We calculated the elastic constant C44, Young's modulus and elastic constant C12 of 10 crystals that contain oxygen with PBEsol, using Quantum ESPRESSO, and the results are collected in the table.

| crystal | C44 (GPa) | Young's modulus (GPa) | C12 (GPa) |
|---|---|---|---|
| LiRhO2 (R-3m) | 35.1 | 135.1 | 121.64 |
| HgAs2O6 (P-31m) | 14.1 | 104.9 | 145.59 |
| LiCoO2 (R-3m) | 61.7 | 231.1 | 112.40 |
| HfSnO3 (R3m) | 51.8 | 148.7 | 123.26 |
| KNbO3 (cubic perovskite) | 94.5 | 298.8 | 77.59 |
| HfGeO4 (P-42_1m) | 115.0 | 291.4 | 179.41 |
| CsBrO3 (R3m) | 10.0 | 26.2 | 12.38 |
| SrHfAl2O6 (P4/mmm) | 147.4 | 346.0 | 140.83 |
| ZrGeO4 (R-3m) | 184.5 | 175.0 | 178.03 |
| BeO (zinc blende) | 212.1 | 373.0 | 155.61 |

On the whole, crystals with a higher elastic constant C44 also have a higher Young's modulus, though the pattern is not without exceptions. The tendency does not always hold. For ZrGeO4 the elastic constant C44 is 184.5 GPa, for KNbO3 it is 94.5 GPa. The Young's modulus of ZrGeO4 is 175.0 GPa, which is lower than the 298.8 GPa of KNbO3.